Results: lattice parameter a and density for crystals of space group P6_3/mmc that contain antimony

I used SIESTA 5.4.2 with PBEsol to calculate the lattice parameter a and density of the 9 crystals of space group P6_3/mmc that contain antimony in this table. I did not calculate the mean atomic mass. It is fixed by the formula of each crystal.

| crystal | a (Å) | density (g/cm³) | mean atomic mass (u) |
|---|---|---|---|
| K3Sb | 5.99 | 2.4 | 59.8 |
| Na3Sb | 5.33 | 2.7 | 47.7 |
| BaAuSb | 4.79 | 8.4 | 152.0 |
| SrAuSb | 4.73 | 8.1 | 135.5 |
| SiSb | 4.71 | 4.7 | 74.9 |
| CaAuSb | 4.67 | 7.9 | 119.6 |
| Li3Sb | 4.66 | 3.0 | 35.6 |
| SrCuSb | 4.51 | 5.9 | 91.0 |
| TiCuSb | 4.50 | 7.8 | 77.7 |

On the whole, the mean atomic mass is higher where the density is higher. I note Li3Sb against K3Sb as an exception: the density is 3.0 g/cm³ vs. 2.4 g/cm³, so the density of Li3Sb is higher, while its mean atomic mass, 35.6 u, is lower than the 59.8 u I get for K3Sb. I checked why K3Sb falls behind Li3Sb in density when its atoms are heavier. The volume per atom is 41.166 Å³ for K3Sb and 19.506 Å³ for Li3Sb, and density is mass over volume per atom, so the extra room settles it. The density ranges from 2.4 g/cm³ for K3Sb to 8.4 g/cm³ for BaAuSb.